A look at mean nearest-neighbour distance and work function in films that contain ruthenium

Calculations with PBEsol, run in VASP, supplied the mean nearest-neighbour distance and work function of the 20 films that contain ruthenium collected in the table below.

```
crystal,crystal structure,film,mean nearest-neighbour distance (Å),work function (eV)
Al3Ru2(001),–,"7 Å, Al at the surface",2.515,3.43
Ir3Ru2W5(100),–,"11 Å, Ru at the surface",2.651,4.87
AlRu2Ge2(001),–,"7 Å, Ge at the surface",2.570,4.49
Co2IrRu(001),–,"9 Å, Ru at the surface",2.459,4.72
RuRe(11-20),R-3m,5.4 Å,2.558,4.64
Co2Ru(0001),CdI2 type,6.1 Å,2.497,5.03
Hf3Be2Ru5(110),–,"11 Å, Be at the surface",2.505,4.50
Al4RuOs(100),C2/m,12.5 Å,2.580,3.09
Ru2SiGe(100),P2_1,4.8 Å,2.417,4.61
BaRu2AsP(101),–,"8 Å, P at the surface",2.513,4.06
VRuO4(100),Cmmm,13.0 Å,1.884,5.34
NiRuSi2(100),P2_1,4.6 Å,2.312,4.54
NiRuMo(001),C2/m,12.0 Å,2.521,4.90
IrRu(110),–,"8 Å, Ir at the surface",2.581,5.38
PtRu(100),Pmn2_1,8.2 Å,2.572,5.04
AgRu3(110),P4/mmm,7.6 Å,2.578,4.83
RuO2(100),–,"11 Å, O at the surface",1.917,5.69
PtRu3(100),Imm2,8.1 Å,2.577,4.85
IrRu3(100),Imm2,6.7 Å,2.572,4.64
AlCuRu(110),half-Heusler,7.9 Å,2.425,4.55
```

The work function spans a range from 3.09 eV for Al4RuOs(100) up to 5.69 eV for RuO2(100). The work function and the mean nearest-neighbour distance show no clear connection in this table.